## Table of minimum direct gap, mean nearest-neighbour distance and effective hole mass for crystals with the spinel structure

All values in the table were calculated with PBEsol using VASP 6.6.1. They cover the minimum direct gap, mean nearest-neighbour distance and effective hole mass of 10 crystals with the spinel structure.

| crystal | minimum direct gap (eV) | mean nearest-neighbour distance (Å) | hole mass (mₑ) |
|---|---|---|---|
| ZnCo2S4 | 0.6 | 2.24 | 1.977 |
| Ga2CdO4 | 1.8 | 2.03 | 1.474 |
| Zn2SiO4 | 2.5 | 1.79 | 1.109 |
| ZnIn2S4 | 1.4 | 2.43 | 0.902 |
| MgAl2S4 | 2.5 | 2.41 | 0.802 |
| ZnGa2S4 | 1.5 | 2.36 | 0.670 |
| Al2CdSe4 | 1.4 | 2.57 | 0.530 |
| Sc2CdS4 | 0.8 | 2.52 | 0.411 |
| Y2CdSe4 | 0.5 | 2.70 | 0.316 |
| Lu2CdSe4 | 0.6 | 2.67 | 0.282 |

The largest mean nearest-neighbour distance belongs to Y2CdSe4 and the smallest mean nearest-neighbour distance to Zn2SiO4. Crystals with a larger mean nearest-neighbour distance tend to have a smaller effective hole mass. The trend does not hold for ZnCo2S4 compared with Zn2SiO4. With a mean nearest-neighbour distance of 2.24 Å against 1.79 Å, ZnCo2S4 still has the larger effective hole mass, 1.977 mₑ against 1.109 mₑ. ZnIn2S4 and ZnGa2S4 also depart from the trend. The mean nearest-neighbour distance of ZnIn2S4 is larger, 2.43 Å compared with 2.36 Å, but its effective hole mass of 0.902 mₑ is larger than the 0.670 mₑ of ZnGa2S4.